Calculated values of minimum direct gap and mean nearest-neighbour distance for 14 crystals of three elements are collected in the table. All calculations used PBE and were run in CP2K.

```
crystal,structure,minimum direct gap (eV),mean nearest-neighbour distance (Å)
Pb7Se5S2,Immm,0.44,3.053
Pb2SeS,Pmm2,0.47,2.970
CdSnP2,I-42d,0.22,2.574
ZrHf3S8,P-42m,0.94,2.526
GaInP2,R3m,0.47,2.439
LiBiO2,R-3m,1.43,2.402
AlGa4P5,I-4m2,1.65,2.385
Na3BiO4,Cmmm,0.51,2.267
Sc3InN4,Pmmm,0.73,2.259
Zr2TiO6,I4/mmm,1.47,2.167
NaLi2H3,P-3m1,3.85,2.126
La2WO6,I-42m,4.31,2.077
Sc2AlN3,R3,2.30,2.003
ZrSi3O8,C222,4.41,1.823
```

Among these crystals, the mean nearest-neighbour distance is largest for Pb7Se5S2 (3.053 Å) and smallest for ZrSi3O8 (1.823 Å). Crystals with a larger minimum direct gap tend to have a smaller mean nearest-neighbour distance. The trend does not hold for ZrHf3S8 relative to Na3BiO4. The minimum direct gap is larger for ZrHf3S8 (0.94 eV) than for Na3BiO4 (0.51 eV), while the mean nearest-neighbour distance is larger for ZrHf3S8 (2.526 Å) than for Na3BiO4 (2.267 Å).